**Table of formation energy, density and lattice parameter a for crystals with the Heusler structure**

This table gives formation energy, density and lattice parameter a for 20 crystals with the Heusler structure. Calculations done in UPET 0.3.1 at the PET-OMat-S level.

```
crystal  formation energy (eV/atom)  density (g/cm³)  a (Å)
ZrRh2Sn                       -0.73             9.94   6.52
Ti2PtMo                       -0.64            10.33   6.29
Ti2AlRu                       -0.44             6.03   6.27
LiIn2Rh                       -0.42             8.11   6.53
Li2GaSb                       -0.41             4.42   6.76
Al2CoCu                       -0.37             5.91   5.83
AlFeCo2                       -0.36             7.23   5.69
TiAl2Ni                       -0.33             4.71   6.09
Al2CoAu                       -0.33             9.15   6.08
CdRh2Sn                       -0.33            10.75   6.46
LuInCu2                       -0.32             9.92   6.54
LiAgPd2                       -0.22             8.77   6.28
Al2CoAg                       -0.19             6.56   6.07
MgCd2Ag                       -0.08             7.39   6.85
Zr2HfIn                       -0.05             8.88   7.09
GaFe2Co                       -0.04             8.36   5.76
Sr2LuIn                        0.00             5.40   8.30
FeNi2Sb                        0.03             9.06   6.00
Ni2CuMo                        0.09             9.37   5.81
TaAgRu2                        0.13            12.99   6.31
```

Largest value of lattice parameter a is for Sr2LuIn (8.30 Å). Smallest is for AlFeCo2 (5.69 Å). Lattice parameter a shows no clear dependence on formation energy in these rows.